The defect formation energy and density of states near the Fermi level of point defects in crystals that contain ruthenium

The table lists the calculated defect formation energy and density of states near the Fermi level of 10 point defects in crystals that contain ruthenium, obtained at the PBE level with VASP.

| crystal | crystal structure | defect | defect formation energy (eV) | DOS within 0.4 eV of the Fermi level (states/eV per atom) |
|---|---|---|---|---|
| Al4CuRu | P4/mmm | Ru-on-Cu antisite, cell of 24 atoms | -1.54 | 0.35 |
| Ir2RuWO8 | Pmmm | Ru-on-Ir antisite (site 1 of 2), cell of 24 atoms | -0.85 | 0.50 |
| AlRhRu | I4mm | Rh-on-Ru antisite, cell of 27 atoms | -0.67 | 1.19 |
| Al3NiRu | I4mm | Ru-on-Ni antisite, cell of 25 atoms | -0.24 | 0.32 |
| LiZn2Ru | Heusler | Ru-on-Li antisite, cell of 32 atoms | 0.93 | 0.63 |
| RhRu | R-3m | O interstitial, cell of 33 atoms | 1.50 | 1.16 |
| NiRuSi4 | P4/mmm | Si-on-Ni antisite, cell of 24 atoms | 1.79 | 0.28 |
| Al2NiRu | P4/mmm | Ru vacancy, cell of 31 atoms | 2.00 | 0.43 |
| IrRu | P4/mmm | Ru vacancy, cell of 31 atoms | 2.13 | 1.02 |
| PtRu5 | P-6m2 | Ru vacancy (site 2 of 3), +1.5% biaxial strain in the (0001) plane, cell of 23 atoms | 3.03 | 1.12 |

The defect formation energy ranged from -1.54 eV for the Ru-on-Cu antisite in Al4CuRu to 3.03 eV for the Ru vacancy in PtRu5. Knowing the density of states near the Fermi level of a crystal here said little about its defect formation energy. Averaged over the 4 crystals that contain aluminium, the defect formation energy came to -0.11 eV. For the others it was 1.42 eV. The defect energies were for neutral defects, with atoms taken from or given to the pure elements.